Table of crystals of space group P4mm that contain phosphorus with their computed mean nearest-neighbour distance and density of states near the Fermi level

What you see in the table are the mean nearest-neighbour distance and density of states near the Fermi level of 9 crystals of space group P4mm that contain phosphorus, calculated with PBEsol using Quantum ESPRESSO.

<table>
<tr><th>crystal</th><th>mean nearest-neighbour distance (Å)</th><th>DOS within 0.2 eV of the Fermi level (states/eV per atom)</th></tr>
<tr><td>Ru4AsP</td><td>2.3004</td><td>1.1</td></tr>
<tr><td>Na2Mn2AsP</td><td>2.5016</td><td>0.6</td></tr>
<tr><td>BaPd2GeP</td><td>2.6911</td><td>0.4</td></tr>
<tr><td>BaPd2AsP</td><td>2.6255</td><td>0.4</td></tr>
<tr><td>SrPd2AsP</td><td>2.6012</td><td>0.3</td></tr>
<tr><td>Ca2LaGeP</td><td>2.7869</td><td>0.2</td></tr>
<tr><td>Ca2LaSiP</td><td>2.7763</td><td>0.2</td></tr>
<tr><td>YCd2PC</td><td>2.3584</td><td>0.2</td></tr>
<tr><td>YMg2PC</td><td>2.2919</td><td>0.1</td></tr>
</table>

Sorting by mean nearest-neighbour distance tells you little about the density of states near the Fermi level. The two don't follow each other in any obvious way in this set. For Ru4AsP and YMg2PC the mean nearest-neighbour distance is almost equal, 2.3004 Å versus 2.2919 Å. The density of states near the Fermi level is not: 1.1 states/eV per atom versus 0.1 states/eV per atom.